# Summary of electron affinity, band gap and ionisation energy for films that contain sulfur

This table holds calculated electron affinity, band gap and ionisation energy for 9 films that contain sulfur, obtained with PBE in VASP. The structures had been relaxed beforehand with PBEsol.

| crystal | crystal structure | film | electron affinity (eV) | band gap (eV) | ionisation energy (eV) |
|---|---|---|---|---|---|
| NaBiS2(11-20) | R-3m | 6.0 Å | 3.943 | 0.52 | 4.46 |
| Sn3Se2S(10-10) | P-3m1 | 7.2 Å | 4.254 | 0.67 | 4.93 |
| HgS(10-10) | P6_3mc | 3.6 Å | 4.199 | 0.84 | 5.04 |
| Pb5Te2S3(11-20) | R-3m | 8.6 Å | 3.532 | 1.05 | 4.58 |
| ZrHfS4(010) | P2_1/m | 7.5 Å | 4.397 | 1.17 | 5.57 |
| Al2CS(11-20) | P3m1 | 8.6 Å | 3.337 | 1.36 | 4.70 |
| CdS(10-10) | wurtzite | 10.7 Å | 4.365 | 1.53 | 5.89 |
| CuBS2(110) | I-42d | 3.5 Å | 3.691 | 2.14 | 5.83 |
| SrSnS3(010) | Pnma | 3.9 Å | 3.881 | 2.63 | 6.51 |

On the whole, the band gap rose with the ionisation energy, though not in every case. This did not hold for Sn3Se2S(10-10) and Pb5Te2S3(11-20). Sn3Se2S(10-10) had a higher ionisation energy (4.93 eV, against 4.58 eV for Pb5Te2S3(11-20)), and yet its band gap was smaller: 0.67 eV against 1.05 eV.